Listed below are the minimum direct gaps of 14 crystals that contain silicon, as calculated in VASP with r2SCAN. The calculations were performed on crystal structures that had first been relaxed with PBE. It should be kept in mind that the mean atomic mass follows from the formula and is therefore not an outcome of the calculations.

\begin{tabular}{lrr}
\hline
crystal & mean atomic mass (u) & minimum direct gap (eV) \\
\hline
Si5Ge6Sn (Cm) & 57.91 & 0.598 \\
Si3Sn (P3m1) & 50.74 & 0.285 \\
HfSi2N4 (Cc) & 41.53 & 2.472 \\
SiGeSn2O8 (Cmmm) & 38.84 & 1.788 \\
SnSiO4 (P-42\_1m) & 35.13 & 2.397 \\
SnSiO4 (I-4) & 35.13 & 3.931 \\
SiGeSnO6 (P2) & 35.05 & 3.355 \\
Zr2SiGeO8 (Cmm2) & 34.26 & 2.994 \\
Ti2Si2SN4O (Cm) & 25.60 & 2.434 \\
ZrSi3O8 (C2/m) & 25.29 & 3.582 \\
MgZnSi2N4 (Pc) & 25.24 & 4.389 \\
Al2SiO5 (Cmcm) & 20.26 & 6.133 \\
Si2CO6 (C222) & 18.24 & 6.651 \\
SiCO4 (P-6m2) & 17.35 & 6.151 \\
\hline
\end{tabular}

In most cases, a larger minimum direct gap is accompanied by a lower mean atomic mass. The tendency does not hold for SnSiO4 (I-4) and Ti2Si2SN4O. The minimum direct gap is 3.931 eV for SnSiO4 (I-4) and 2.434 eV for Ti2Si2SN4O, but the mean atomic mass of SnSiO4 (I-4), 35.13 u, is higher than the 25.60 u of Ti2Si2SN4O. A further exception is found for HfSi2N4 and SnSiO4 (P-42_1m). Although HfSi2N4 has the larger minimum direct gap (2.472 eV against 2.397 eV), its mean atomic mass of 41.53 u is higher than that of SnSiO4 (P-42_1m), which is 35.13 u. The largest minimum direct gap in the table belongs to Si2CO6, at 6.651 eV, while the smallest is that of Si3Sn, at 0.285 eV.

Calculations of this kind do not establish whether all of these crystals can be synthesised, and some of them exist only on paper.